## Mean nearest-neighbour distance, surface energy and work function of films with (110) faces

For 8 films with (110) faces, we calculated the mean nearest-neighbour distance, surface energy and work function with PBEsol, using CP2K. The results are collected in the table below.

| crystal | crystal structure | film | mean nearest-neighbour distance (Å) | surface energy (J/m²) | work function (eV) |
|---|---|---|---|---|---|
| LaSe(110) | rock salt | 10.6 Å | 2.970 | 0.98 | 2.58 |
| PbS(110) | rock salt | 10.6 Å | 2.863 | 0.59 | 4.16 |
| NbFeSb(110) | half-Heusler | 4.2 Å | 2.345 | 2.01 | 4.33 |
| Al3Co(110) | P4/mmm | 3.9 Å | 2.503 | 1.84 | 4.42 |
| NiPdSiGe(110) | Pmm2 | 7.0 Å | 2.424 | 0.99 | 4.72 |
| Ga2CoRu(110) | P4/mmm | 6.2 Å | 2.466 | 1.87 | 4.93 |
| IrGeP(110) | Pmn2_1 | 10.1 Å | 2.336 | 1.49 | 4.97 |
| MoC(110) | zinc blende | 8.2 Å | 1.969 | 2.07 | 5.04 |

Among these crystals, MoC(110) has the highest surface energy, 2.07 J/m², and PbS(110) the lowest, 0.59 J/m². In general, the mean nearest-neighbour distance is smaller where the surface energy is higher, with some exceptions. Al3Co(110) runs against this trend. Its surface energy is higher than that of NiPdSiGe(110) (1.84 J/m² against 0.99 J/m²), yet its mean nearest-neighbour distance is larger (2.503 Å against 2.424 Å). The same kind of deviation appears for Ga2CoRu(110) relative to IrGeP(110), since Ga2CoRu(110) combines a higher surface energy (1.87 J/m², compared with 1.49 J/m²) with a larger mean nearest-neighbour distance (2.466 Å, compared with 2.336 Å).